Below are bulk modulus and elastic constant C44 of 13 crystals that contain cadmium, calculated with PET-MAD-S 1.6 using UPET.

```
crystal	structure	bulk modulus (GPa)	C44 (GPa)
Cd2PCl	P3m1	33	3.44
Cd4Hg3Te6Se	R3m	39	9.61
Cd3HgTe2Se2	P3m1	42	10.55
Cd2SeS	P3m1	54	12.94
Al3Cd	P-6m2	76	15.62
Zn2Cd2SeS3	P3m1	62	18.74
Zn6CdTe4Se3	R3m	50	20.51
CdAg2Au	P-3m1	90	22.78
BaSrCdAs2	P3m1	41	22.87
CsCdF3	cubic perovskite	62	23.05
CaCd2P2	P-3m1	59	30.89
CdO	rock salt	148	55.08
Y3CdN	Pm-3m	92	63.65
```

The bulk modulus is highest for CdO and lowest for Cd2PCl, at 148 GPa and 33 GPa respectively. Crystals with a higher elastic constant C44 mostly have a higher bulk modulus as well. The trend does not hold for BaSrCdAs2 and Al3Cd. Although the elastic constant C44 of BaSrCdAs2 is higher (22.87 GPa versus 15.62 GPa), its bulk modulus is lower (41 GPa versus 76 GPa). CaCd2P2 and CdAg2Au are another exception. CaCd2P2 has the higher elastic constant C44 (30.89 GPa against 22.78 GPa), yet its bulk modulus is lower, at 59 GPa compared with 90 GPa.